Consider the following 7 crystals of four elements. Their density, mean nearest-neighbour distance and minimum direct gap were calculated using GPAW 26.7.0 at the r2SCAN+D3(BJ) level, and the results are given in the table. Unlike the other columns, the mean atomic mass needs no calculation beyond the formula itself.

```
crystal       structure  mean atomic mass (u)  density (g/cm³)  mean nearest-neighbour distance (Å)  minimum direct gap (eV)
Mo2TeSeS2          P3m1                  77.1             6.35                                2.481                     1.21
Ga5In3Te3Se5       P3m1                  91.9             5.38                                2.571                     0.25
Al3InAs2P2         P3m1                  50.9             3.73                                2.430                     1.49
K2Ag2TeSe          P4mm                  83.4             5.08                                3.010                     1.11
CdHgTeSe           Pmm2                 129.9             6.81                                2.706                     0.19
AlGa3As2P2           Cm                  56.0             4.34                                2.383                     1.64
Ga3CuP2Te2        P-4m2                  73.7             5.25                                2.440                     0.64
```

The density is highest for CdHgTeSe (6.81 g/cm³) and lowest for Al3InAs2P2 (3.73 g/cm³). As a general tendency, where the mean atomic mass is higher, the density is higher too.

Compare Ga5In3Te3Se5 with Mo2TeSeS2: Ga5In3Te3Se5 has the higher mean atomic mass, 91.9 u as against 77.1 u, and yet its density (5.38 g/cm³) is lower than that of Mo2TeSeS2 (6.35 g/cm³). The atoms of Ga5In3Te3Se5 take up more room than those of Mo2TeSeS2, at 28.39 Å³ against 20.17 Å³. Because density is the mean atomic mass divided by the volume per atom, that is the whole reason Ga5In3Te3Se5 is the less dense, even though its atoms are heavier. Of the crystals listed, 4 contain selenium. Their mean density is 5.90 g/cm³, against 4.44 g/cm³ for the others. Calculations of this sort leave open whether all of these crystals can be made. Some of them exist only on paper.